### A table of crystals of space group P3m1 that contain silver and their c-axis product of resistivity and mean free path, basal-plane Drude plasma energy and volume per atom

This table collects 11 crystals of space group P3m1 that contain silver together with their c-axis product of resistivity and mean free path, basal-plane Drude plasma energy and volume per atom. The values come from calculations with PBEsol, run in VASP.

| crystal | c-axis product of resistivity and mean free path (×10⁻¹⁶ Ω m²) | basal-plane Drude plasma energy (eV) | volume per atom (Å³) |
|---|---|---|---|
| Cu2AgRh | 12.0 | 7.1 | 13.381 |
| Al2Cu3Ag | 9.6 | 7.0 | 13.624 |
| CoAg | 14.1 | 6.7 | 13.659 |
| Ga2Cu3Ag | 9.7 | 8.4 | 13.733 |
| AgRh2Ru | 9.9 | 6.5 | 14.240 |
| CuAgPt | 12.6 | 7.5 | 14.359 |
| AgPt2Ru | 11.3 | 5.9 | 14.989 |
| InNi3AgBi | 19.1 | 5.0 | 15.269 |
| In2Cu3Ag | 9.3 | 8.0 | 16.195 |
| CuAgPdSb | 12.0 | 6.9 | 17.176 |
| InAg | 9.5 | 8.1 | 20.358 |

The largest volume per atom belongs to InAg (20.358 Å³), and the smallest to Cu2AgRh (13.381 Å³). For this set of crystals, there is no clear link between the c-axis product of resistivity and mean free path and the volume per atom. In the series Al2Cu3Ag 13.624 Å³, Ga2Cu3Ag 13.733 Å³, In2Cu3Ag 16.195 Å³, one element moves down its group step by step, and the volume per atom increases with each step.